### Calculated lattice parameter a and density for crystals with the zinc-blende structure that contain tellurium

PBEsol calculations in GPAW supplied the lattice parameter a and density of the 11 crystals with the zinc-blende structure that contain tellurium in the following table. The mean atomic mass is fixed by the composition and is not an outcome of the calculations.

```
crystal  mean atomic mass (u)   a (Å)  density (g/cm³)
PbTe                    167.4  7.1918              6.0
HgTe                    164.1  6.5104              7.9
LuTe                    151.3  6.6227              6.9
CeTe                    133.9  7.0841              5.0
CdTe                    120.0  6.4698              5.9
RhTe                    115.3  5.8264              7.7
TeSe                    103.3  6.6144              4.7
GeTe                    100.1  6.6201              4.6
FeTe                     91.7  5.7820              6.3
ScTe                     86.3  6.4449              4.3
MgTe                     76.0  6.4355              3.8
```

On the whole, the mean atomic mass is higher where the density is higher. RhTe and PbTe do not fit the pattern. With 7.7 g/cm³, RhTe has a higher density than PbTe with 6.0 g/cm³, yet the mean atomic mass of RhTe (115.3 u) is lower than that of PbTe (167.4 u).

Although its atoms are heavier, PbTe is the less dense of the two because they take up more room, with a volume per atom of 46.497 Å³ against 24.723 Å³ for RhTe. With nearly equal density, 6.0 g/cm³ for PbTe and 5.9 g/cm³ for CdTe, the two crystals differ clearly in mean atomic mass: 167.4 u against 120.0 u.